# Ionisation energy, electron affinity and minimum direct gap of films with (001) faces

The table lists the ionisation energy, electron affinity and minimum direct gap of 8 films with (001) faces, calculated with r2SCAN+D4 in VASP. Before these calculations, r2SCAN relaxes the crystal structures.

| crystal | crystal structure | film | ionisation energy (eV) | electron affinity (eV) | minimum direct gap (eV) |
|---|---|---|---|---|---|
| CsI(001) | rock salt | 11.7 Å | 5.662 | 1.131 | 4.53 |
| NaHS(001) | P2_1/m | 11.6 Å | 5.472 | 1.495 | 4.02 |
| NaMgSb(001) | P4/nmm | 7.6 Å | 3.269 | 1.500 | 1.80 |
| MgH2(001) | rutile | 13.5 Å | 5.621 | 1.671 | 4.60 |
| BaCeO3(001) | Pnma | 12.4 Å | 5.321 | 3.025 | 2.30 |
| YbTe(001) | rock salt | 15.6 Å | 4.935 | 3.067 | 1.87 |
| LiInSi2O6(001) | C2/c | 7.6 Å | 6.253 | 4.106 | 2.15 |
| InAs(001) | Pa-3 | 11.1 Å | 5.003 | 4.386 | 0.62 |

The ionisation energy ranges from 3.269 eV for NaMgSb(001) to 6.253 eV for LiInSi2O6(001). A larger minimum direct gap tends to go with a higher ionisation energy. Compare NaHS(001) with LiInSi2O6(001): NaHS(001) has the larger minimum direct gap (4.02 eV versus 2.15 eV) but the lower ionisation energy (5.472 eV versus 6.253 eV).